Calculated maximum atomic spin moment and Fermi velocity of crystals of two elements

Here we give the maximum atomic spin moment and Fermi velocity of 6 crystals of two elements. The values come from LDA (VWN) calculations in FLEUR. The atomic positions and cells had been relaxed with LDA before these runs.

```
crystal           max. spin moment of an atom (μB)  mean Fermi velocity (×10⁵ m/s)
FePd (CsCl type)                              2.91                            2.76
DyY (R-3m)                                    4.71                            0.75
DyY (WC type)                                 4.71                            0.71
FeNi (CsCl type)                              2.55                            2.48
FeCo (CsCl type)                              2.61                            3.32
Fe3Co (Cmmm)                                  2.22                            2.82
```

The maximum atomic spin moment and the Fermi velocity tend to move in opposite ways. A larger maximum atomic spin moment usually comes with a lower Fermi velocity. Among the departures from this tendency is FePd. Its maximum atomic spin moment of 2.91 μB exceeds the 2.55 μB of FeNi, whereas its Fermi velocity (2.76 ×10⁵ m/s) is higher than the 2.48 ×10⁵ m/s found for FeNi.